# Calculated density of states near the Fermi level and distance to the site's neighbours of point defects in crystals that contain cobalt

We computed the density of states near the Fermi level and distance to the site's neighbours of 16 point defects in crystals that contain cobalt at the r2SCAN level in GPAW 26.7.0, and the table gathers the values.

```
crystal	crystal structure	defect	DOS within 0.4 eV of the Fermi level (states/eV per atom)	mean distance to neighbours (Å)
Al2CoRu	R-3m	25% Sn	0.240	2.63
Al2CoRh	P4/mmm	25% Pd	0.283	2.75
Co2NiSi6	P-3m1	25% Fe	0.312	2.31
CoSi2	fluorite	25% Ge	0.349	2.36
ZrCo2Si2	I4/mmm	Hf-doped, cell of 25 atoms	0.486	2.96
La2In8Co	P4/mmm	12.5% Pb	0.495	3.39
CoNiPt2Si2	R3m	12.5% Zn	0.558	2.44
Co3S4	Fd-3m	12.5% Se	0.642	2.33
ZrInFeCo	F-43m	25% Ta	0.683	2.62
TaCo2Ir	P4/mmm	25% Ti	0.744	2.61
Y2CoRu3	R-3m	25% Hf	0.862	3.08
CoRu2Mo	P4/mmm	25% Ti	0.911	2.66
TaNbCo3Ru3	P-4m2	16.7% Ir	0.969	2.68
YCo5	P6/mmm	10% Ni	1.001	2.43
TiCo2	cubic Laves	25% Zr	1.305	2.82
NbCo2	cubic Laves	W-doped, cell of 24 atoms	1.455	2.77
```

Knowing the distance to the site's neighbours of a crystal in this set says little about its density of states near the Fermi level.